What follows is a table of 13 sheets that contain tellurium. For each, the interlayer binding energy and band gap come from calculations with rev-vdW-DF2, carried out in Quantum ESPRESSO 7.5.

\begin{tabular}{lrrr}
\hline
crystal & form & binding energy of the two layers (J/m²) & band gap (eV) \\
\hline
Bi2Te2Se & parallel, Te over Bi & 0.263 & 0.608 \\
CoTe2 & parallel, Te over Te & 0.418 & 0.000 \\
SnSb2Te4 & parallel, Te over Sb & 0.304 & 0.437 \\
GeBi2Te4 & parallel, Te over a deeper Te & 0.330 & 0.636 \\
MoTeSe & turned 180°, Te over Mo & 0.351 & 0.703 \\
MoTe2 & turned 180°, Te over a hollow & 0.289 & 1.084 \\
WTe2 & turned 180°, Te over a hollow & 0.283 & 1.099 \\
PbSb2Te4 & parallel, Te over a deeper Te & 0.349 & 0.401 \\
Sc2GeTe2Se2 & parallel, Se over Te & 0.183 & 0.000 \\
SnTeS & parallel, Te over S & 0.203 & 0.000 \\
CdSiTe2Se & turned 180°, Te over Te & 0.228 & 0.000 \\
PtTe & parallel, Te over Pt & 0.463 & 0.000 \\
WTeSe & turned 180°, Se over Te & 0.224 & 0.799 \\
\hline
\end{tabular}

Of all the crystals in the table, PtTe has the highest interlayer binding energy, at 0.463 J/m², and Sc2GeTe2Se2 has the lowest, at 0.183 J/m². In this table, the band gap and the interlayer binding energy show no clear relation to each other. On average, the interlayer binding energy is 0.250 J/m² for the 5 crystals that contain selenium and 0.330 J/m² for the remaining ones.